## Table of electronic permittivity and mean nearest-neighbour distance for crystals that contain selenium

The table lists electronic permittivity and mean nearest-neighbour distance for 6 crystals that contain selenium, calculated with LDA in the unnamed plane-wave code.

| crystal | structure | electronic relative permittivity | mean nearest-neighbour distance (Å) |
|---|---|---|---|
| MgZnSe2 | P3m1 | 6.07 | 2.4439 |
| Li3PSeS3 | Cm | 4.79 | 2.1856 |
| MgSe | rock salt | 6.71 | 2.6957 |
| Li3PSe3S | Cm | 5.38 | 2.2312 |
| Zn4TeSe2S | I-42m | 7.69 | 2.3676 |
| Li3PSe4 | I-42m | 5.58 | 2.3155 |

There is a tendency for the mean nearest-neighbour distance to be larger in crystals whose electronic permittivity is higher. The tendency does not hold for Zn4TeSe2S and MgZnSe2. The electronic permittivity of Zn4TeSe2S is higher, at 7.69 against 6.07, but its mean nearest-neighbour distance is smaller: 2.3676 Å against 2.4439 Å.